The elastic constant C12, electronic permittivity and formation energy of 8 crystals of space group P6_3mc have been calculated with PBE, using VASP. The results are collected in the following table. Unlike the other columns, the mean atomic mass follows directly from the formula.

```json
[
  {"crystal": "GeSiC2", "C12 (GPa)": 94.39, "electronic relative permittivity": 7.568, "formation energy (eV/atom)": 0.0707, "mean atomic mass (u)": 31.2},
  {"crystal": "SiC", "C12 (GPa)": 103.78, "electronic relative permittivity": 7.125, "formation energy (eV/atom)": -0.2722, "mean atomic mass (u)": 20.0},
  {"crystal": "ScGa2N3", "C12 (GPa)": 101.49, "electronic relative permittivity": 6.433, "formation energy (eV/atom)": -0.8053, "mean atomic mass (u)": 37.7},
  {"crystal": "MgZnSe2", "C12 (GPa)": 38.73, "electronic relative permittivity": 5.906, "formation energy (eV/atom)": -0.9665, "mean atomic mass (u)": 61.9},
  {"crystal": "ZnS", "C12 (GPa)": 52.06, "electronic relative permittivity": 5.886, "formation energy (eV/atom)": -0.8031, "mean atomic mass (u)": 48.7},
  {"crystal": "MgBeSe2", "C12 (GPa)": 37.00, "electronic relative permittivity": 5.401, "formation energy (eV/atom)": -0.9234, "mean atomic mass (u)": 47.8},
  {"crystal": "Mg3Te2Se", "C12 (GPa)": 29.60, "electronic relative permittivity": 5.278, "formation energy (eV/atom)": -0.9843, "mean atomic mass (u)": 67.8},
  {"crystal": "K6ZnTe4", "C12 (GPa)": 11.44, "electronic relative permittivity": 4.303, "formation energy (eV/atom)": -0.9643, "mean atomic mass (u)": 73.7}
]
```

Of all entries, SiC has the highest elastic constant C12, at 103.78 GPa, while K6ZnTe4 has the lowest, at 11.44 GPa. Where the mean atomic mass is higher, the elastic constant C12 is mostly lower. One exception is given by ScGa2N3, whose mean atomic mass (37.7 u) is higher than that of GeSiC2 (31.2 u) while its elastic constant C12 (101.49 GPa) is higher than that of GeSiC2 (94.39 GPa). For the 3 entries that contain zinc, the mean elastic constant C12 comes to 34.08 GPa. The other entries give a mean of 73.25 GPa.